Below are the density, mean nearest-neighbour distance and formation energy of 13 crystals of two elements. All values come from MACE-MPA-0 calculations run in MACE 0.3.16.

| crystal | structure | density (g/cm³) | mean nearest-neighbour distance (Å) | formation energy (eV/atom) |
|---|---|---|---|---|
| LiCl | wurtzite | 1.63 | 2.409 | -1.930 |
| Ti3Al5 | Pmmm | 3.62 | 2.760 | -0.411 |
| Sc2O3 | P4_2/mcm | 3.40 | 2.105 | -3.276 |
| Ag3Sn | Imm2 | 9.31 | 2.967 | 0.008 |
| NiSi | Cmmm | 6.47 | 2.436 | -0.282 |
| Ir2Se3 | Pbcn | 10.78 | 2.496 | -0.171 |
| ScNb2 | P6_3/mmc | 6.59 | 2.818 | 0.258 |
| CoNi4 | C2/m | 8.91 | 2.483 | -0.003 |
| SiGe | C2/c | 3.85 | 2.393 | 0.011 |
| SiO2 | P4_12_12 | 2.14 | 1.624 | -2.982 |
| AlNi | P2_13 | 5.80 | 2.413 | -0.633 |
| IrRu2 | Immm | 15.36 | 2.710 | 0.021 |
| Ni2Si | Pnma | 7.35 | 2.326 | -0.555 |

Ranked by formation energy, ScNb2 stands at the top with 0.258 eV/atom and Sc2O3 at the bottom with -3.276 eV/atom. In general, the mean nearest-neighbour distance is larger where the formation energy is higher, with some exceptions. For SiGe and Ti3Al5, things go the other way: SiGe leads in formation energy with 0.011 eV/atom against -0.411 eV/atom, but its mean nearest-neighbour distance is smaller, at 2.393 Å compared with 2.760 Å.